For 8 crystals of space group P-6m2, the elastic constant C13, formation energy and Young's modulus were calculated with MACE-MPA-0 using MACE. The results are collected in the following table. The mean atomic mass requires no calculation of the crystal, as it is fixed by the chemical formula.

```json
[
  {"crystal": "Tl3BrCl2", "C13 (GPa)": 15.01, "formation energy (eV/atom)": -1.0616, "Young's modulus (GPa)": 13.5, "mean atomic mass (u)": 127},
  {"crystal": "InAgBi2", "C13 (GPa)": 38.45, "formation energy (eV/atom)": 0.0593, "Young's modulus (GPa)": 25.5, "mean atomic mass (u)": 160},
  {"crystal": "Al3Cu3Ir2", "C13 (GPa)": 77.23, "formation energy (eV/atom)": -0.3487, "Young's modulus (GPa)": 117.0, "mean atomic mass (u)": 82},
  {"crystal": "ZnCo3NiCu3", "C13 (GPa)": 89.21, "formation energy (eV/atom)": 0.0813, "Young's modulus (GPa)": 160.4, "mean atomic mass (u)": 61},
  {"crystal": "Ti4AlInP2", "C13 (GPa)": 91.44, "formation energy (eV/atom)": -0.6895, "Young's modulus (GPa)": 140.9, "mean atomic mass (u)": 49},
  {"crystal": "Al5Ni4Cu", "C13 (GPa)": 95.13, "formation energy (eV/atom)": -0.3878, "Young's modulus (GPa)": 163.0, "mean atomic mass (u)": 43},
  {"crystal": "Co2NiPd", "C13 (GPa)": 116.70, "formation energy (eV/atom)": 0.0955, "Young's modulus (GPa)": 244.4, "mean atomic mass (u)": 71},
  {"crystal": "Ta6AlSiC4", "C13 (GPa)": 192.82, "formation energy (eV/atom)": -0.5884, "Young's modulus (GPa)": 363.3, "mean atomic mass (u)": 99}
]
```

The elastic constant C13 ranges from 15.01 GPa for Tl3BrCl2 to 192.82 GPa for Ta6AlSiC4. There is a general tendency for the elastic constant C13 to be higher in crystals with a higher Young's modulus. Not every pair follows the trend, however. ZnCo3NiCu3 has a higher Young's modulus than Ti4AlInP2, with 160.4 GPa compared with 140.9 GPa, but its elastic constant C13 of 89.21 GPa is lower than the 91.44 GPa of Ti4AlInP2. The 4 crystals that contain aluminium have a mean elastic constant C13 of 114.16 GPa, compared with 64.84 GPa for the remaining ones.